Volume per atom, degree of spin polarisation near the Fermi level and density of states near the Fermi level of crystals that contain silver from calculation

In a series of VASP calculations with PBE, the volume per atom, degree of spin polarisation near the Fermi level and density of states near the Fermi level were determined for 9 crystals that contain silver, and the table summarizes the outcome.

| crystal | structure | volume per atom (Å³) | degree of spin polarisation (%) | DOS within 0.2 eV of the Fermi level (states/eV per atom) |
|---|---|---|---|---|
| Mn2CoAgSb2 | R3m | 19.144 | 69.90 | 0.341 |
| Fe2Co3Ag3 | Pmmm | 13.779 | 65.20 | 0.824 |
| NiAg | R-3m | 14.341 | 52.23 | 1.047 |
| Ga2Fe3Co3Ag2 | P4mm | 13.486 | 44.49 | 0.622 |
| MnAgP | P-62m | 16.404 | 29.29 | 0.823 |
| Mn2GaAg4Sn | R-3m | 17.712 | 19.08 | 0.341 |
| Gd2AgGe2 | P4/mbm | 22.522 | 15.71 | 0.505 |
| CoAgAu2Sn4 | P2/m | 21.767 | 13.41 | 0.526 |
| Ag3Ir | Pnnm | 16.747 | 8.39 | 0.564 |

As a rule, though not without exceptions, the crystals with a larger volume per atom are those with a lower density of states near the Fermi level. Not all crystals follow the trend, as NiAg and Ga2Fe3Co3Ag2 show. The volume per atom is larger for NiAg (14.341 Å³ versus 13.486 Å³), but the density of states near the Fermi level of NiAg, 1.047 states/eV per atom, is higher than that of Ga2Fe3Co3Ag2, 0.622 states/eV per atom. A second departure from this tendency appears for CoAgAu2Sn4 and Mn2GaAg4Sn: although CoAgAu2Sn4 has the larger volume per atom (21.767 Å³ against 17.712 Å³), its density of states near the Fermi level of 0.526 states/eV per atom is higher than the 0.341 states/eV per atom found for Mn2GaAg4Sn.

Measured volumes are usually slightly smaller than those from PBE, so the densities computed here are likely slightly too low.